# Sheets that contain chlorine: energy above the bulk and maximum atomic spin moment

What follows are the calculated energy above the bulk and maximum atomic spin moment of 6 sheets that contain chlorine. The method was r2SCAN+rVV10, and the program was the unnamed code.

| crystal | form | energy above the bulk (J/m²) | max. spin moment of an atom (μB) |
|---|---|---|---|
| MnCl3 | single layer | 0.15 | 3.592 |
| CrCl3 | 2 layers | 0.22 | 2.701 |
| CoCl2 | 2 layers | 0.23 | 2.603 |
| MnCrAl2Cl4O4 | single layer | 0.24 | 3.297 |
| NiIClO8 | single layer | 0.24 | 1.657 |
| CrClO | 3 layers | 0.25 | 2.436 |

- Of all the crystals here, CrClO has the highest energy above the bulk, at 0.25 J/m². MnCl3 has the lowest, at 0.15 J/m².
- Crystals with a larger maximum atomic spin moment tend to have a lower energy above the bulk.
- Compare MnCrAl2Cl4O4 with CoCl2. The maximum atomic spin moment is 3.297 μB for MnCrAl2Cl4O4 and 2.603 μB for CoCl2. The energy above the bulk is 0.24 J/m² for MnCrAl2Cl4O4 and 0.23 J/m² for CoCl2. So MnCrAl2Cl4O4 has the larger maximum atomic spin moment but the higher energy above the bulk.
- The 3 crystals that contain oxygen have a mean energy above the bulk of 0.24 J/m². The others average 0.20 J/m².